Distance to the site's neighbours and change in volume per atom of point defects in crystals that contain nitrogen from calculation

We calculate the distance to the site's neighbours and change in volume per atom of 17 point defects in crystals that contain nitrogen with PBEsol, using VASP, and collect the results in the table below.

| crystal | crystal structure | defect | mean distance to neighbours (Å) | change in volume (%) |
|---|---|---|---|---|
| Sc3AlN4 | C2/m | 16.7% Ti | 2.1234 | -2.96 |
| HfNbCN | P3m1 | 25% W | 2.1823 | -1.09 |
| ZrHfN2 | P-6m2 | Sc-doped, cell of 36 atoms | 2.2756 | -0.30 |
| Sc5InN6 | P-3m1 | O-doped, cell of 36 atoms | 2.2823 | -0.23 |
| Zr2TiN3 | P-3m1 | Mo-doped, cell of 24 atoms | 2.2075 | 0.18 |
| HfMoN2 | P-6 | 16.7% Zr | 2.1147 | 0.18 |
| Ti4CN3 | R-3m | 8.33% O | 2.1797 | 0.25 |
| AlBSbN | R3m | 25% Zn | 2.1408 | 0.58 |
| LaTaN2O | Fmmm | C-doped, cell of 30 atoms | 2.1016 | 0.63 |
| TaNbN | Cm | 16.7% C | 2.1541 | 0.65 |
| NbVN2 | Pmm2 | 12.5% Sb | 2.2992 | 1.49 |
| AlN | wurtzite | 12.5% C | 1.9514 | 2.26 |
| Mg3ZnSi4N8 | P1 | 12.5% O | 1.7299 | 2.68 |
| ZnGeN2 | R3m | Sb-doped, cell of 28 atoms | 2.1408 | 3.08 |
| Hf3CN2 | P6_322 | 8.33% Se | 2.4762 | 3.42 |
| TaNbCN | P3m1 | 11.1% Se | 2.4288 | 3.54 |
| ZrTiN2 | R-3m | Pb-doped, cell of 28 atoms | 2.3992 | 4.98 |

The distance to the site's neighbours is largest for Hf3CN2 with 8.33% Se, at 2.4762 Å, and smallest for Mg3ZnSi4N8 with 12.5% O, at 1.7299 Å. The distance to the site's neighbours goes up and down with no clear dependence on the change in volume per atom. The 4 crystals that contain carbon have a mean distance to the site's neighbours of 2.3167 Å. The others average 2.1477 Å.